The volumes per atom below were calculated for 12 crystals that contain titanium with PBE+D3(BJ), using VASP. The mean atomic mass is derived from the formula alone.

| crystal | volume per atom (Å³) | mean atomic mass (u) |
|---|---|---|
| TiPt3 (Cu3Au type) | 14.86 | 158 |
| Ti3Pt (Pm-3n) | 15.33 | 85 |
| TiAs (P6_3/mmc) | 16.71 | 61 |
| TiAl (P4/mmm) | 15.53 | 37 |
| TiAl (CsCl type) | 15.46 | 37 |
| TiS2 (CdI2 type) | 17.99 | 37 |
| TiNCl (Pmmn) | 16.49 | 32 |
| TiZnO3 (R-3) | 10.43 | 32 |
| TiC (WC type) | 10.49 | 30 |
| TiB (Cmcm) | 10.27 | 29 |
| TiO2 (Pbcn) | 10.29 | 27 |
| TiH2 (I4/mmm) | 6.87 | 17 |

The volume per atom is mostly larger where the mean atomic mass is higher. Against this tendency, the mean atomic mass of TiPt3 exceeds that of TiS2 (158 u against 37 u), while its volume per atom is smaller: 14.86 Å³ against 17.99 Å³. Volume per atom ranges from 6.87 Å³ for TiH2 to 17.99 Å³ for TiS2.